# Volume per atom and band gap for a set of crystals that contain rubidium

This table gives the volume per atom and band gap of 13 crystals that contain rubidium. The figures were calculated, using PBEsol within VASP.

| crystal | structure | volume per atom (Å³) | band gap (eV) |
|---|---|---|---|
| Cs2RbCl3 | P-3m1 | 32.4 | 5.067 |
| Rb4GeO4 | P-1 | 20.9 | 2.631 |
| RbAgI2 | P-3m1 | 35.5 | 2.087 |
| RbO | Immm | 21.7 | 1.824 |
| RbKO | P4/nmm | 23.5 | 1.523 |
| Rb2PdC2 | P-3m1 | 25.8 | 1.491 |
| RbAgCl2 | P4/mmm | 27.1 | 1.327 |
| Rb3Ag3As2 | R-3m | 29.0 | 1.295 |
| RbTiCuN2 | P-4m2 | 16.4 | 0.809 |
| RbYMg4As4 | P2/m | 24.2 | 0.702 |
| RbSn2PCl6 | P4/mmm | 30.1 | 0.000 |
| RbSn2AsBr2 | P-6m2 | 31.2 | 0.000 |
| Rb2InAgBr6 | Fm-3m | 32.0 | 0.000 |

Knowing the band gap of a crystal here tells us little about its volume per atom. Band gaps from PBEsol should be read as usually somewhat smaller than measured values. These results do not tell us which of the crystals can be made. Some of them exist only on paper.